# Transverse speed of sound, longitudinal speed of sound and shear modulus of crystals of two elements

Here we compare 16 crystals of two elements. For each, the table gives the transverse speed of sound, longitudinal speed of sound and shear modulus. These were calculated with PBEsol, using VASP.

```
crystal             transverse speed of sound (km/s)  longitudinal speed of sound (km/s)  shear modulus (GPa)
W6C5 (C2/m)                                      3.6                               6.397                  212
FeS2 (Pa-3)                                      5.4                               8.551                  152
MnCo (CsCl type)                                 3.6                               6.619                  114
TaCu (P4/mmm)                                    2.1                               4.469                   62
GaPt (P2_13)                                     2.0                               4.311                   61
GeS (rock salt)                                  3.4                               5.610                   54
Al5Ni (C2/m)                                     3.5                               6.751                   45
CaSi (Cmcm)                                      4.1                               6.741                   41
CoGe (CsCl type)                                 1.9                               4.889                   33
BeH2 (P3_121)                                    5.5                               8.780                   26
ThPb3 (Cu3Au type)                               1.4                               2.803                   23
CaSi2 (P4_332)                                   2.9                               6.158                   21
SrPb (Cmcm)                                      1.6                               2.834                   18
CdTe (P3_121)                                    1.6                               3.271                   17
Ag2Te (Cmce)                                     1.2                               3.157                   11
Cs2Se3 (Cmc2_1)                                  1.2                               2.173                    7
```

A higher longitudinal speed of sound usually means a higher transverse speed of sound in this table. The link is a tendency, not an exact one. An exception appears with Al5Ni and W6C5. Of the two, Al5Ni has the higher longitudinal speed of sound: 6.751 km/s versus 6.397 km/s. Its transverse speed of sound, however, is lower: 3.5 km/s versus 3.6 km/s. The longitudinal speed of sound is highest for BeH2 (8.780 km/s). It is lowest for Cs2Se3 (2.173 km/s).